Calculated distance to the site's neighbours and density of states near the Fermi level for tantalum-doped crystals

Below are 9 tantalum-doped crystals. For each, distance to the site's neighbours and density of states near the Fermi level were computed with PBE+D3(BJ) in VASP.

| crystal | crystal structure | defect | mean distance to neighbours (Å) | DOS within 0.4 eV of the Fermi level (states/eV per atom) |
|---|---|---|---|---|
| NbMoSe4 | P-6m2 | Ta-doped, cell of 24 atoms | 2.5722 | 0.509 |
| NbMoS4 | P-6m2 | Ta-doped, cell of 24 atoms | 2.4456 | 0.350 |
| NbSnSeS3 | P3m1 | Ta-doped, cell of 24 atoms | 2.4977 | 0.366 |
| TiSe2 | CdI2 type | Ta-doped, −3.6% biaxial strain in the (0001) plane, cell of 27 atoms | 2.5565 | 0.376 |
| ReSnSeS3 | P3m1 | Ta-doped, cell of 24 atoms | 2.5108 | 0.466 |
| NbMo3Se8 | P-6m2 | Ta-doped, cell of 48 atoms | 2.5705 | 0.217 |
| HfTi4Se10 | P-3m1 | Ta-doped, cell of 45 atoms | 2.5853 | 0.325 |
| NbWSe2S2 | P-6m2 | Ta-doped, cell of 24 atoms | 2.5646 | 0.387 |
| HfNbS4 | P-3m1 | Ta-doped, cell of 24 atoms | 2.4824 | 0.335 |

Here the distance to the site's neighbours of a crystal does not help to predict its density of states near the Fermi level. The distance to the site's neighbours of Ta-doped NbMoSe4 is 2.5722 Å, that of Ta-doped NbMo3Se8 is 2.5705 Å, nearly the same. The density of states near the Fermi level is 0.509 states/eV per atom for Ta-doped NbMoSe4 but 0.217 states/eV per atom for Ta-doped NbMo3Se8. The density of states near the Fermi level ranges from 0.217 states/eV per atom for Ta-doped NbMo3Se8 to 0.509 states/eV per atom for Ta-doped NbMoSe4.